**Effective hole mass, elastic constant C13 and elastic constant C33 across crystals of space group P-3m1**

PBE+D3(BJ) calculations in VASP gave the effective hole mass, elastic constant C13 and elastic constant C33 listed here for 11 crystals of space group P-3m1.

| crystal | hole mass (mₑ) | C13 (GPa) | C33 (GPa) |
|---|---|---|---|
| PtSn2S6 | 1.69 | 19.9 | 30 |
| Li2MgO2 | 1.25 | 55.4 | 220 |
| Sc2Zn2S5 | 1.04 | 23.5 | 80 |
| Mo2Se3S | 0.93 | 12.8 | 66 |
| ZrSnS4 | 0.69 | 10.8 | 38 |
| Sn3PbI8 | 0.68 | 8.8 | 19 |
| Sb2S3 | 0.65 | 19.1 | 43 |
| ZrHfS4 | 0.64 | 8.8 | 46 |
| Hf3Se2S4 | 0.31 | 8.8 | 45 |
| Hf2Se3S | 0.29 | 8.5 | 45 |
| GaInSe2 | 0.14 | 10.9 | 36 |

PtSn2S6 has the largest effective hole mass in the table, 1.69 mₑ, and GaInSe2 the smallest effective hole mass, 0.14 mₑ. Effective hole mass and elastic constant C13 mostly rise together: a larger effective hole mass usually means a higher elastic constant C13.

Not all crystals follow this. Sn3PbI8 has a larger effective hole mass than GaInSe2 (0.68 mₑ against 0.14 mₑ) but a lower elastic constant C13 (8.8 GPa against 10.9 GPa). The effective hole mass averages 0.42 mₑ among the 4 crystals that contain selenium and 0.95 mₑ among the rest.